Survey of net spin moment per atom, mean nearest-neighbour distance and density of states near the Fermi level in crystals of space group P-6m2

Here are 15 crystals of space group P-6m2 with their net spin moment per atom, mean nearest-neighbour distance and density of states near the Fermi level. Every value was computed with PBE, and the runs were done in VASP 6.6.1.

| crystal | net moment per atom (μB) | mean nearest-neighbour distance (Å) | DOS within 0.2 eV of the Fermi level (states/eV per atom) |
|---|---|---|---|
| MnCoRh6 | 0.044 | 2.648 | 1.41 |
| Nb4CrN5 | 0.062 | 2.198 | 0.30 |
| YRu3SiSn | 0.095 | 2.637 | 0.93 |
| In2CoNiCu2 | 0.116 | 2.566 | 0.71 |
| Mg7Ti | 0.180 | 3.094 | 0.65 |
| Ru4SiGe | 0.277 | 2.507 | 1.30 |
| RuBC | 0.307 | 1.925 | 0.74 |
| YCo4Si | 0.664 | 2.456 | 1.16 |
| FeNi9 | 0.814 | 2.491 | 1.74 |
| Cr3Fe3Bi2 | 0.914 | 2.477 | 0.94 |
| MnBC | 1.178 | 1.882 | 0.31 |
| Zr3Mn3Sn2 | 1.202 | 2.994 | 0.95 |
| Mn3Al3Ir2 | 1.234 | 2.502 | 0.60 |
| Cr2SbAs | 1.344 | 2.615 | 0.65 |
| Fe3Pd | 2.105 | 2.607 | 1.21 |

Sorting by mean nearest-neighbour distance leaves the net spin moment per atom without a clear pattern. Averaged over the 3 crystals that contain iron, the net spin moment per atom is 1.278 μB. For the others it is 0.559 μB.